Table of lattice parameter c and volume per atom for crystals of space group I4/mmm that contain nitrogen

Each of the 6 crystals of space group I4/mmm that contain nitrogen in the table has its lattice parameter c and volume per atom listed, as calculated with GAM in VASP.

| crystal | c (Å) | volume per atom (Å³) |
|---|---|---|
| Nb2VCN2 | 13.8492 | 10.65 |
| TiNb2CN2 | 13.6059 | 10.77 |
| Nb2MoCN2 | 13.9168 | 11.00 |
| ZrNb2CN2 | 13.5718 | 11.50 |
| Al3GaP2N2 | 9.3895 | 12.56 |
| AlGa3P2N2 | 9.6486 | 13.37 |

The volume per atom and the lattice parameter c tend to move in opposite directions: a larger volume per atom usually comes with a smaller lattice parameter c. An exception appears with Nb2MoCN2 (volume per atom 11.00 Å³, lattice parameter c 13.9168 Å) and Nb2VCN2 (volume per atom 10.65 Å³, lattice parameter c 13.8492 Å): the crystal with the larger volume per atom, Nb2MoCN2, has the larger lattice parameter c. For the lattice parameter c, the two ends of the table are Al3GaP2N2 at 9.3895 Å and Nb2MoCN2 at 13.9168 Å.